# Crystals of space group Imma that contain oxygen: formation energy and lattice parameter a

This table covers 8 crystals of space group Imma that contain oxygen. It shows formation energy and lattice parameter a. These were computed with PBE+U, using VASP 6.6.1.

```
crystal,formation energy (eV/atom),a (Å)
Li2NiAs2O7,-1.83,6.914
NaNiTeO4,-1.49,6.344
Mn3NiSn2O8,-1.88,6.204
CdFeCoO4,-1.47,6.063
Mn3NiGe2O8,-1.98,6.002
GaFe2O4,-1.84,5.951
Mn3NiSi2O8,-2.42,5.879
ZnCrAlO4,-2.64,5.840
```

Sort the crystals by formation energy. The lattice parameter a then mostly rises along the list. So a higher formation energy tends to go with a larger lattice parameter a. The tendency does not hold for CdFeCoO4 and Li2NiAs2O7. The formation energy is −1.47 eV/atom for CdFeCoO4 and −1.83 eV/atom for Li2NiAs2O7. The lattice parameter a is 6.063 Å for CdFeCoO4 and 6.914 Å for Li2NiAs2O7, so smaller for CdFeCoO4. For the 5 crystals that contain nickel, the mean lattice parameter a comes to 6.269 Å. For all other crystals, it comes to 5.951 Å. The lattice parameter a ranges from 5.840 Å for ZnCrAlO4 to 6.914 Å for Li2NiAs2O7.